The following table gives the electron affinity and minimum direct gap of 13 single layers. Every value in it was calculated with LDA in GPAW. These values rest on structures that had already been relaxed, using rev-vdW-DF2 rather than the present method.

```
crystal    electron affinity (eV)  minimum direct gap (eV)
GeSiO3                      1.858                     4.63
BN                          1.587                     4.48
BaSn2PbF8                   1.956                     4.35
TlF                         2.501                     3.49
AlTlBr4                     4.019                     2.97
PbI2                        3.805                     2.80
P                           4.237                     2.08
As                          3.801                     1.98
BiIO                        5.075                     1.82
PbBi2Te4                    4.678                     1.19
CoIrCl6                     5.511                     0.97
BAs                         4.274                     0.78
BSb                         4.440                     0.33
```

I find the largest electron affinity for CoIrCl6, at 5.511 eV, and the smallest for BN, at 1.587 eV. If I compare two crystals from the table, the one with the larger minimum direct gap more often than not has the smaller electron affinity. Compare BiIO and BAs. The minimum direct gap is 1.82 eV for BiIO and 0.78 eV for BAs, the electron affinity 5.075 eV and 4.274 eV. Here the crystal with the larger minimum direct gap has the larger electron affinity, contrary to the trend.